### Crystals of space group R-3m that contain ruthenium: densities of states near the Fermi level

The following 13 crystals of space group R-3m that contain ruthenium were calculated with r2SCAN in VASP, and the table reports their densities of states near the Fermi level. The geometries were taken from an earlier relaxation performed with PBE. The mean atomic mass given in the table is derived from the composition alone.

| crystal | DOS within 0.2 eV of the Fermi level (states/eV per atom) | mean atomic mass (u) |
|---|---|---|
| Au4Ru | 0.49 | 177.8 |
| Co2PtRuSi4 | 0.45 | 65.8 |
| Nb2Ru3N5 | 0.62 | 55.9 |
| Al4CuRu | 0.36 | 45.4 |
| Ta3Nb2Ru3 | 0.79 | 129.0 |
| RhRu | 1.02 | 102.0 |
| RuMo | 0.98 | 98.5 |
| Cu3Ru | 0.71 | 72.9 |
| FeRu | 1.24 | 78.5 |
| Al4Ni2PtRu | 0.56 | 65.2 |
| PdRuSi4 | 0.34 | 53.3 |
| Co2NiRuSi4 | 0.37 | 48.7 |
| NiRuSi4 | 0.34 | 45.4 |

Averaged over the 4 crystals that contain silicon, the density of states near the Fermi level is 0.38 states/eV per atom. The remaining crystals average 0.75 states/eV per atom. The mean atomic masses and densities of states near the Fermi level broadly follow each other: where the mean atomic mass is higher, the density of states near the Fermi level is mostly higher too. The trend does not hold for Au4Ru and FeRu. Although the mean atomic mass of Au4Ru is higher (177.8 u compared with 78.5 u), its density of states near the Fermi level of 0.49 states/eV per atom is lower than the 1.24 states/eV per atom of FeRu.